The 7 point defects in crystals that contain indium in the table are listed with their maximum gap near the Fermi level, distance to the site's neighbours and change in volume per atom. These were obtained from calculations with r2SCAN+D3(BJ) in the unnamed plane-wave code.

```json
[
  {"crystal": "InSb", "crystal structure": "zinc blende", "defect": "Y-doped, cell of 32 atoms", "max. gap near the Fermi level (eV)": 0.4, "mean distance to neighbours (Å)": 2.9621, "change in volume (%)": 1.33},
  {"crystal": "Ga3InTe2Se2", "crystal structure": "P3m1", "defect": "11.1% Sn", "max. gap near the Fermi level (eV)": 0.7, "mean distance to neighbours (Å)": 2.6745, "change in volume (%)": 0.10},
  {"crystal": "Sc7InN8", "crystal structure": "C2/m", "defect": "Hf-doped, cell of 48 atoms", "max. gap near the Fermi level (eV)": 0.7, "mean distance to neighbours (Å)": 2.2074, "change in volume (%)": 0.07},
  {"crystal": "YSc2InN4", "crystal structure": "I-4m2", "defect": "Zn-doped, −0.75% biaxial strain in the (001) plane, cell of 40 atoms", "max. gap near the Fermi level (eV)": 1.1, "mean distance to neighbours (Å)": 2.3399, "change in volume (%)": -0.12},
  {"crystal": "GaIn3Te2Se2", "crystal structure": "P3m1", "defect": "8.33% Si", "max. gap near the Fermi level (eV)": 0.4, "mean distance to neighbours (Å)": 2.5629, "change in volume (%)": -1.10},
  {"crystal": "In2SeS", "crystal structure": "P6_3mc", "defect": "N-doped, cell of 32 atoms", "max. gap near the Fermi level (eV)": 0.5, "mean distance to neighbours (Å)": 2.1662, "change in volume (%)": -2.17},
  {"crystal": "InAs", "crystal structure": "zinc blende", "defect": "B-doped, cell of 32 atoms", "max. gap near the Fermi level (eV)": 0.2, "mean distance to neighbours (Å)": 2.1579, "change in volume (%)": -4.20}
]
```

- The distance to the site's neighbours ranges from 2.1579 Å for B-doped InAs to 2.9621 Å for Y-doped InSb.
- The distance to the site's neighbours and the change in volume per atom tend to rise together.
- GaIn3Te2Se2 with 8.33% Si and Hf-doped Sc7InN8 run against this tendency. GaIn3Te2Se2 with 8.33% Si has the larger distance to the site's neighbours, 2.5629 Å against 2.2074 Å, but its change in volume per atom, −1.10 %, is smaller than the 0.07 % of Hf-doped Sc7InN8.